## Band gaps for a set of crystals that contain gallium

Here we list band gaps for 12 crystals that contain gallium. The calculations used HSE06@PBE and were run in GPAW 26.7.0. The crystal structures were relaxed with r2SCAN before these calculations. Unlike the other values, the mean atomic mass does not come from the calculations. It is fixed by the formula.

```
crystal        structure  band gap (eV)  mean atomic mass (u)
Ga3InAs4           P-43m            0.8                  78.0
Al3Ga3Sb4As2          Cm            1.0                  77.2
AlGa2In2As5           Cm            0.9                  77.1
Ga7InAs8              Pm            1.0                  75.1
AlGaSe3             C2/m            1.1                  66.7
Al2Ga4AsP5            P1            2.2                  46.9
AlGaI6O18             P3            4.9                  44.1
Sr4AlGa3Si4H4       P3m1            1.0                  43.9
LuAlGa2O6             R3            5.0                  43.7
Al3Ga2InP6            Pm            2.2                  43.4
Al2Ga2SiO8            Cm            5.3                  26.9
AlGaBN3             P3m1            4.2                  24.9
```

Among these crystals, the band gap of Al2Ga2SiO8 is largest, at 5.3 eV. The band gap of Ga3InAs4 is smallest, at 0.8 eV. In most cases, the mean atomic mass is lower where the band gap is larger. This is a tendency, not a rule. AlGaI6O18 is an exception. Its band gap is larger than that of Al3Ga2InP6 (4.9 eV against 2.2 eV). Yet its mean atomic mass is higher: 44.1 u against 43.4 u. Likewise, AlGaSe3 has a larger band gap than Sr4AlGa3Si4H4, 1.1 eV against 1.0 eV, but a higher mean atomic mass, 66.7 u against 43.9 u. Of the crystals listed, 3 contain oxygen. On average their band gap is 5.1 eV. The other crystals average 1.6 eV.